The table below gives the volume per atom and density of 13 crystals of two elements, which I calculated with MACE-MPA-0 in MACE 0.3.16. Unlike the other columns, the mean atomic mass is fixed by the formula.

| crystal | structure | volume per atom (Å³) | density (g/cm³) | mean atomic mass (u) |
|---|---|---|---|---|
| TiN | R3m | 9.7 | 5.301 | 31 |
| TiN | zinc blende | 11.8 | 4.344 | 31 |
| AlPd3 | Cu3Au type | 15.0 | 9.553 | 87 |
| RuAs | NiAs type | 16.1 | 9.086 | 88 |
| Au4Mo | I4/m | 17.4 | 16.880 | 177 |
| FeSb2 | Fmmm | 19.9 | 8.334 | 100 |
| Si11Pb | P3m1 | 21.9 | 3.264 | 43 |
| Au2Pb | cubic Laves | 22.5 | 14.798 | 200 |
| NbSb2 | C2/m | 22.7 | 8.201 | 112 |
| CoSb3 | Im-3 | 23.8 | 7.413 | 106 |
| Cd3P2 | P4_2/nmc | 24.6 | 5.387 | 80 |
| LaAs2 | Cmce | 25.2 | 6.346 | 96 |
| InBi | NiAs type | 31.8 | 8.457 | 162 |

Of all entries, Au4Mo shows the highest density (16.880 g/cm³) and Si11Pb the lowest (3.264 g/cm³). On the whole, the density rises with the mean atomic mass, though not for every pair. NbSb2 and AlPd3 go against this: NbSb2 has the higher mean atomic mass of the two (112 u against 87 u), yet its density is lower (8.201 g/cm³ against 9.553 g/cm³). I attribute the lower density of NbSb2 to the room its atoms take up: the volume per atom is 22.7 Å³ for NbSb2 and 15.0 Å³ for AlPd3. Density is the mean atomic mass over the volume per atom, so this difference outweighs the heavier atoms of NbSb2. CoSb3 and RuAs likewise go against the tendency. Although CoSb3 has the higher mean atomic mass of the two, at 106 u versus 88 u for RuAs, its density of 7.413 g/cm³ is lower than that of RuAs, which is 9.086 g/cm³. Density depends only on the mean atomic mass and the volume per atom. CoSb3 has the heavier atoms, but each takes up 23.8 Å³ against 16.1 Å³ in RuAs, and that is enough to make CoSb3 the less dense crystal.